# Calculated defect formation energy, maximum gap near the Fermi level and maximum shift of a host atom of point defects in crystals that contain sulfur

This table summarises the defect formation energy, maximum gap near the Fermi level and maximum shift of a host atom of 10 point defects in crystals that contain sulfur. Each value comes from a PBE+D3(BJ) calculation run in GPAW.

```
crystal    crystal structure                                                                    defect  defect formation energy (eV)  max. gap near the Fermi level (eV)  max. shift of a host atom (Å)
MoSeS                  P-6m2                         Se-on-Mo antisite (next to 6 S), cell of 24 atoms                         5.769                                0.36                            0.1
HfS2               CdI2 type  S interstitial, −3% biaxial strain in the (0001) plane, cell of 28 atoms                         4.589                                0.58                            1.0
WMoSeS3                 P3m1                                 S vacancy (site 3 of 6), cell of 35 atoms                         3.562                                0.27                            0.0
W3MoSe3S5                 Cm                                 S vacancy (site 3 of 5), cell of 23 atoms                         3.485                                0.57                            0.1
WMo3Se3S5               P3m1                                Se vacancy (site 2 of 3), cell of 35 atoms                         2.767                                0.29                            0.0
Ga2SeS                  P3m1                                Se vacancy (site 1 of 4), cell of 47 atoms                         2.518                                0.57                            0.4
SnSeS                   P3m1                                        S-on-Sn antisite, cell of 27 atoms                         2.261                                0.90                            0.2
NbS2Cl2                 C2/m                                        S-on-Cl antisite, cell of 30 atoms                         1.593                                0.80                            0.1
WMoS4                    R3m                                          H interstitial, cell of 25 atoms                         1.588                                0.42                            0.1
HfSeS                   P2/m                                         Hf interstitial, cell of 25 atoms                        -0.969                                0.29                            0.1
```

The maximum gap near the Fermi level ranges from 0.27 eV for the S vacancy in WMoSeS3 to 0.90 eV for the S-on-Sn antisite in SnSeS. Crystals with a larger maximum gap near the Fermi level generally have a larger maximum shift of a host atom as well, although the trend is not without exceptions. Compare the S-on-Cl antisite in NbS2Cl2 with the Se vacancy in Ga2SeS: the former has the larger maximum gap near the Fermi level, at 0.80 eV against 0.57 eV, but its maximum shift of a host atom of 0.1 Å is smaller than the 0.4 Å of the Se vacancy in Ga2SeS. The comparison of the S-on-Sn antisite in SnSeS with the S interstitial in HfS2 also runs counter to the trend. With 0.90 eV, the S-on-Sn antisite in SnSeS has the larger maximum gap near the Fermi level (the value for the S interstitial in HfS2 is 0.58 eV), but its maximum shift of a host atom of 0.2 Å is smaller than the 1.0 Å obtained for the S interstitial in HfS2.

All defects are treated as neutral. Their energies refer to atoms exchanged with the pure elements.